Computed lattice parameter c, minimum optical phonon frequency and density of crystals of space group I-42d that contain tellurium

Calculated values (PBE, GPAW) of the lattice parameter c, minimum optical phonon frequency and density are listed for 8 crystals of space group I-42d that contain tellurium.

```
crystal,c (Å),min. optical phonon at Γ (cm⁻¹),density (g/cm³)
AgInTe2,12.96,31,5.71
GaAgTe2,12.32,32,5.71
AlAgTe2,12.24,33,5.17
LiInTe2,12.77,43,4.61
LiGaTe2,11.99,47,4.48
InCuTe2,12.61,49,5.79
LiAlTe2,11.92,51,3.91
AlCuTe2,12.10,57,5.12
```

Density and lattice parameter c mostly rise together: a higher density usually means a larger lattice parameter c. An exception: the density of GaAgTe2 is higher than that of LiInTe2 (5.71 g/cm³ against 4.61 g/cm³), but its lattice parameter c is smaller (12.32 Å against 12.77 Å). Density: maximum 5.79 g/cm³ (InCuTe2), minimum 3.91 g/cm³ (LiAlTe2). Average density of the 3 crystals that contain lithium: 4.33 g/cm³. Of the others: 5.50 g/cm³. In the series LiAlTe2 3.91 g/cm³, LiGaTe2 4.48 g/cm³, LiInTe2 4.61 g/cm³, one element moves down its group, and the density rises at each step.

As a rule, PBE slightly overestimates volumes and therefore slightly underestimates densities.